Using the unnamed code at the RPBE level, we obtain the volume per atom and density for 12 crystals of space group P6/mmm. The table below summarizes them. Unlike the other columns, the mean atomic mass requires no calculation, since the formula determines it.

| crystal | mean atomic mass (u) | volume per atom (Å³) | density (g/cm³) |
|---|---|---|---|
| Sr | 87.62 | 59.0 | 2.47 |
| Ga | 69.72 | 20.1 | 5.77 |
| Ge | 72.63 | 19.9 | 6.07 |
| In | 114.82 | 29.3 | 6.51 |
| Zn | 65.38 | 16.4 | 6.63 |
| Te | 127.60 | 29.9 | 7.10 |
| Cr | 52.00 | 12.1 | 7.13 |
| Mn | 54.94 | 11.0 | 8.28 |
| Cu | 63.55 | 12.6 | 8.36 |
| ScTl2Co3 | 105.09 | 18.2 | 9.58 |
| Rh | 102.91 | 14.8 | 11.58 |
| TaN | 97.48 | 11.9 | 13.66 |

The density and the volume per atom largely run against each other: where the density is higher, the volume per atom is usually smaller. Compare Te with Ge. The density of Te is higher (7.10 g/cm³ against 6.07 g/cm³), while its volume per atom is larger (29.9 Å³ against 19.9 Å³). The larger volume per atom of Te would by itself make it less dense than Ge. Its heavier atoms reverse this: they average 127.60 u, while those of Ge average 72.63 u. The density spans a range from 2.47 g/cm³ for Sr to 13.66 g/cm³ for TaN.

RPBE tends to overestimate volumes a little, so the densities it gives are slightly lower than measured.